Calculations with PBE in VASP supply the density and volume per atom of 8 crystals that contain copper, and these values make up the table below. The mean atomic mass in the table is not a result of the calculations. It follows directly from the chemical formula.

| crystal | density (g/cm³) | volume per atom (Å³) | mean atomic mass (u) |
|---|---|---|---|
| CuSb (P4/mmm) | 7.89 | 19.51 | 93 |
| CuSn5 (P-6m2) | 7.17 | 25.36 | 110 |
| NbCuP2 (P4/mmm) | 5.59 | 16.21 | 55 |
| Ba2Cu (P6/mmm) | 5.25 | 35.65 | 113 |
| Cu6Mo (Pm-3m) | 4.80 | 23.59 | 68 |
| Al2Cu (P-3m1) | 4.40 | 14.79 | 39 |
| Al2Cu (P2/m) | 4.23 | 15.38 | 39 |
| Al4Cu (I4/m) | 3.68 | 15.46 | 34 |

A general tendency may be observed here: the higher the density, the higher, as a rule, the mean atomic mass. The tendency does not hold in every case. Compare CuSb and Ba2Cu: the former has the higher density (7.89 g/cm³ against 5.25 g/cm³), but its mean atomic mass is lower (93 u against 113 u). The atoms of Ba2Cu occupy 35.65 Å³ each, compared with 19.51 Å³ for those of CuSb. This difference in volume is what makes Ba2Cu less dense than CuSb, even though its atoms are heavier on average.